## Change in volume per atom, density of states near the Fermi level and distance to the site's neighbours of point defects in crystals that contain tantalum

Listed below are the change in volume per atom, density of states near the Fermi level and distance to the site's neighbours of 7 point defects in crystals that contain tantalum, as calculated with LDA in Quantum ESPRESSO.

| crystal | crystal structure | defect | change in volume (%) | DOS within 0.4 eV of the Fermi level (states/eV per atom) | mean distance to neighbours (Å) |
|---|---|---|---|---|---|
| TaV2N3 | P-6m2 | 16.7% O | 0.61 | 0.3 | 2.09 |
| TaRe | Cmmm | Hf-doped, cell of 32 atoms | 0.36 | 0.5 | 2.75 |
| TaNbN2 | Pmm2 | 25% C | 1.25 | 0.3 | 2.20 |
| Ta5Si3 | I4/mcm | 10% Nb | 0.15 | 0.4 | 2.53 |
| Ta3CN2 | Amm2 | 16.7% Bi | 5.60 | 0.3 | 2.43 |
| TaMoS4 | P-6m2 | 25% Cl | 0.03 | 0.7 | 2.51 |
| Ta3Nb2 | C2/m | Hf-doped, cell of 25 atoms | 0.66 | 1.3 | 2.87 |

Among the entries, 3 crystals contain nitrogen. Their density of states near the Fermi level averages 0.3 states/eV per atom, and that of the other crystals 0.7 states/eV per atom. In most cases, the crystal with the larger distance to the site's neighbours also has the higher density of states near the Fermi level. This does not hold for Hf-doped TaRe and TaMoS4 with 25% Cl. The distance to the site's neighbours of Hf-doped TaRe is larger (2.75 Å against 2.51 Å), but its density of states near the Fermi level of 0.5 states/eV per atom is lower than the 0.7 states/eV per atom of TaMoS4 with 25% Cl.